# Band gaps of crystals that contain titanium

We calculated band gaps for 16 crystals that contain titanium. The method was revPBE, and the program was PySCF. Before these calculations, the structures had been relaxed with PBE. No calculation was needed for the mean atomic mass. The formula gives it. Calculations with revPBE usually underestimate band gaps compared with measurement.

| crystal | structure | mean atomic mass (u) | band gap (eV) |
|---|---|---|---|
| TiB2 | P6/mmm | 23.2 | 0.00 |
| Li2TiTeO6 | Pmm2 | 28.5 | 0.00 |
| TiCoGe | P-62m | 59.8 | 0.00 |
| Ti2MnOs | Heusler | 85.2 | 0.00 |
| TiNi | CsCl type | 53.3 | 0.00 |
| TiTaAl2Co4 | P4/mmm | 64.8 | 0.00 |
| Li2TiWO6 | Pmm2 | 34.2 | 1.32 |
| Ba2TiSnO6 | Pmm2 | 53.7 | 1.50 |
| ZrTiPb2O6 | P4/mmm | 64.9 | 1.63 |
| Ca2ZrTiO6 | P4/mmm | 31.5 | 1.64 |
| Ba2ZrTiO6 | P4/mmm | 51.0 | 1.76 |
| Sr2ZrTiO6 | P4/mmm | 41.0 | 1.80 |
| Ba2TiSnO6 | P4mm | 53.7 | 2.02 |
| SrTiO3 | R3m | 36.7 | 2.11 |
| BaSrTi2O6 | R3m | 41.7 | 2.35 |
| LiTi2BiO6 | Pmm2 | 40.8 | 2.65 |

Along Ca2ZrTiO6 1.64 eV, Sr2ZrTiO6 1.80 eV, Ba2ZrTiO6 1.76 eV, only one element changes, going down its group. The band gap rises at some steps and falls at others. Between the band gap and the mean atomic mass, this table shows no clear connection. With a band gap of 1.63 eV, ZrTiPb2O6 nearly matches Ca2ZrTiO6 at 1.64 eV. The mean atomic mass is 64.9 u for ZrTiPb2O6 but 31.5 u for Ca2ZrTiO6. Averaged over the 11 crystals that contain oxygen, the band gap is 1.71 eV. The remaining crystals give 0.00 eV.